**Table of longitudinal speed of sound and transverse speed of sound for crystals of space group Cm that contain sulfur**

I ran PET-OMat-S calculations in UPET 0.3.1 on 11 crystals of space group Cm that contain sulfur to get their longitudinal speed of sound and transverse speed of sound. The table gives the results.

```
crystal	longitudinal speed of sound (km/s)	transverse speed of sound (km/s)
Sn4TeSe2S5	3.6	2.107
MnCdS2	4.4	1.986
ZnCdHgS3	4.0	1.989
Zn4TeSe2S	4.2	2.261
Zn3HgTe2SeS	3.5	1.891
ZnCd9Hg2S12	3.9	1.894
Mg3Zn3Se5S	4.5	2.305
Ti4TeSe2S5	4.1	2.304
Zn2Cd3Te2Se2S	3.6	1.846
Zn5Te2Se2S	4.1	2.232
TiSnSe2S2	3.7	2.095
```

Mg3Zn3Se5S has the highest longitudinal speed of sound in the table, 4.5 km/s, and Zn3HgTe2SeS the lowest, 3.5 km/s. There is a tendency for the transverse speed of sound to be higher in crystals whose longitudinal speed of sound is higher, but it does not hold for every pair. MnCdS2 does not fit this: its longitudinal speed of sound is higher than that of Sn4TeSe2S5 (4.4 km/s against 3.6 km/s), yet its transverse speed of sound is lower (1.986 km/s against 2.107 km/s).

Keep in mind that calculations of this kind do not establish that the crystals can be made. Some exist only on paper.